## Minimum direct gaps of crystals that contain aluminium

For this part of the report we calculated the minimum direct gaps of 17 crystals that contain aluminium using r2SCAN+D4 in VASP, and the results are collected in the table. For the crystal structures we relied on a previous relaxation done with PBE. Unlike the other columns, the mean atomic mass is taken from the formula and not from the calculations.

<table>
<tr><th>crystal</th><th>mean atomic mass (u)</th><th>minimum direct gap (eV)</th></tr>
<tr><td>AlIn3As4 (R3m)</td><td>84</td><td>0.30</td></tr>
<tr><td>AlIn7As6P2 (Pm)</td><td>84</td><td>0.33</td></tr>
<tr><td>AlInHgSe2S2 (C2)</td><td>81</td><td>1.66</td></tr>
<tr><td>Ga3AlAs4 (P3m1)</td><td>67</td><td>0.79</td></tr>
<tr><td>Al3InAs4 (R3m)</td><td>62</td><td>1.30</td></tr>
<tr><td>Al3GaSbAs2P (Amm2)</td><td>57</td><td>1.02</td></tr>
<tr><td>AlGaIn2O6 (P-6m2)</td><td>42</td><td>2.53</td></tr>
<tr><td>Al2AsP (R3m)</td><td>40</td><td>2.63</td></tr>
<tr><td>Al3BiO6 (Cm)</td><td>39</td><td>1.89</td></tr>
<tr><td>AlInO3 (R3c)</td><td>38</td><td>2.89</td></tr>
<tr><td>Al3GaP4 (P-43m)</td><td>34</td><td>1.99</td></tr>
<tr><td>Al2GaInO6 (P-6m2)</td><td>33</td><td>2.44</td></tr>
<tr><td>Al3InN4 (P-43m)</td><td>31</td><td>2.91</td></tr>
<tr><td>Al3GaO6 (Cm)</td><td>25</td><td>4.43</td></tr>
<tr><td>AlB2P3 (Cmc2_1)</td><td>24</td><td>1.45</td></tr>
<tr><td>LiMgAlF6 (P-31c)</td><td>19</td><td>8.54</td></tr>
<tr><td>AlB3N4 (P3m1)</td><td>14</td><td>5.50</td></tr>
</table>

- LiMgAlF6 comes out with the largest minimum direct gap in the table, 8.54 eV, while AlIn3As4 has the smallest, 0.30 eV.
- When we compare the minimum direct gap with the mean atomic mass, we see that a larger minimum direct gap usually comes with a lower mean atomic mass.
- One case that goes against this is Al2AsP compared with AlB2P3. With a minimum direct gap of 2.63 eV against 1.45 eV, Al2AsP has the larger minimum direct gap, but its mean atomic mass of 40 u is higher than the 24 u of AlB2P3.
- On average, the minimum direct gap is 1.06 eV for the 6 crystals that contain arsenic and 3.29 eV for the rest.